All values in the table were calculated with PBE+D3(BJ) using Quantum ESPRESSO. They cover the ionisation energy, band gap and electron affinity of 9 single layers. All calculations start from structures previously relaxed with PBEsol.

```
crystal    ionisation energy (eV)  band gap (eV)  electron affinity (eV)
GeSnSe2S2                   6.024            0.5                    5.57
As2Te3                      4.670            0.6                    4.02
CuTe2Cl                     4.991            0.9                    4.10
CuTe2Br                     5.036            0.9                    4.11
GeSnS4                      6.473            1.0                    5.47
GaTe                        5.301            1.5                    3.77
InTe                        5.455            1.7                    3.79
InSe                        5.993            1.7                    4.30
InS                         6.401            2.0                    4.43
```

GeSnSe2S2 has the largest electron affinity in the table (5.57 eV), and GaTe has the smallest electron affinity (3.77 eV). Where the ionisation energy is higher, the electron affinity is usually larger too.

Compare GaTe and As2Te3: ionisation energy 5.301 eV and 4.670 eV, electron affinity 3.77 eV and 4.02 eV. Despite the higher ionisation energy, GaTe has the smaller electron affinity. GeSnSe2S2 and InSe have nearly the same ionisation energy (6.024 eV and 5.993 eV) but clearly different electron affinities (5.57 eV and 4.30 eV).